This table holds calculated change in volume per atom and maximum atomic spin moment for 14 point defects in crystals that contain zinc. The method is PBEsol, the unnamed program.

| crystal | crystal structure | defect | change in volume (%) | max. spin moment of an atom (μB) |
|---|---|---|---|---|
| MgZn4Se4S | R3m | Bi-doped, cell of 30 atoms | 3.43 | 0.21 |
| ZrZnN2 | P3m1 | Ge-doped, cell of 36 atoms | 3.03 | 0.23 |
| Zn2AlCuS4 | I-42m | Pb-doped, cell of 40 atoms | 2.66 | 0.11 |
| Zn4SiSnO8 | F-43m | P-doped, cell of 56 atoms | 2.54 | 0.24 |
| ZnO | P4_2/mnm | P-doped, +3% biaxial strain in the (001) plane, cell of 32 atoms | 2.24 | 0.21 |
| MgZn7O8 | Amm2 | Ag-doped, cell of 32 atoms | 1.67 | 0.26 |
| ZnWO4 | P2/c | N-doped, cell of 24 atoms | 0.73 | 0.45 |
| ScZnAlO4 | R3m | Cu-doped, −3% biaxial strain in the (0001) plane, cell of 28 atoms | 0.19 | 0.56 |
| ZnSe2O5 | Pbcn | N-doped, cell of 32 atoms | 0.16 | 0.33 |
| MgZnO2 | P3m1 | 2.78% N | 0.10 | 0.44 |
| ZnS | wurtzite | Re-doped, cell of 48 atoms | 0.06 | 0.39 |
| InGaZnO4 | R3m | Li-doped, cell of 49 atoms | -0.38 | 0.22 |
| ZnTe | zinc blende | Ru-doped, cell of 32 atoms | -0.44 | 1.11 |
| Cu2ZnSnS4 | I-4 | Co-doped, cell of 32 atoms | -0.99 | 1.93 |

Crystals with a larger change in volume per atom mostly have a smaller maximum atomic spin moment. Against this tendency, N-doped ZnWO4 has a larger change in volume per atom than Li-doped InGaZnO4 (0.73 % against -0.38 %) and yet a larger maximum atomic spin moment (0.45 μB against 0.22 μB). Likewise, Cu-doped ScZnAlO4 combines a larger change in volume per atom than Re-doped ZnS (0.19 % against 0.06 %) with a larger maximum atomic spin moment (0.56 μB against 0.39 μB).